# Data set of films that contain lithium with band gap and mean nearest-neighbour distance

In this table, 14 films that contain lithium appear with their band gap and mean nearest-neighbour distance. None of the numbers were measured. All were calculated with PBEsol in VASP.

\begin{tabular}{lrrrr}
\hline
crystal & crystal structure & film & band gap (eV) & mean nearest-neighbour distance (Å) \\
\hline
CaLi4N2(110) & I4\_1/amd & 4.0 Å & 0.0 & 1.925 \\
LiBi2(010) & Cmcm & 7.6 Å & 0.0 & 3.007 \\
LiLa2TaO6(010) & P2\_1/c & 8.6 Å & 3.4 & 2.019 \\
LiMgN(101) & P4\_2/mmc & 8.6 Å & 1.2 & 2.083 \\
Li3AlGa2O6(010) & C2/m & 13.0 Å & 2.8 & 1.949 \\
Li2S(110) & antifluorite & 8.0 Å & 3.6 & 2.389 \\
NaLi(110) & – & 10 Å, Na at the surface & 0.0 & 2.949 \\
Li2ZnCd(111) & – & 8 Å, Zn at the surface & 0.0 & 2.708 \\
LiGaO2(001) & I4\_1/amd & 6.4 Å & 1.3 & 1.979 \\
LiNbO3(0001) & R-3 & 14.2 Å & 4.0 & 1.922 \\
LiMgSb(110) & half-Heusler & 11.2 Å & 0.0 & 2.711 \\
LiPb(110) & CsCl type & 9.9 Å & 0.0 & 3.036 \\
LiAlO2(001) & P4\_12\_12 & 6.3 Å & 3.8 & 1.741 \\
Li3Al2Ga2In(110) & – & 9 Å, In at the surface & 0.0 & 2.676 \\
\hline
\end{tabular}

The largest mean nearest-neighbour distance in the table belongs to LiPb(110), at 3.036 Å, and the smallest to LiAlO2(001), at 1.741 Å. Across the table, a smaller mean nearest-neighbour distance is mostly found in crystals whose band gap is larger. Against this tendency, Li2S(110) has a larger band gap than CaLi4N2(110) (3.6 eV against 0.0 eV) but a larger mean nearest-neighbour distance (2.389 Å against 1.925 Å).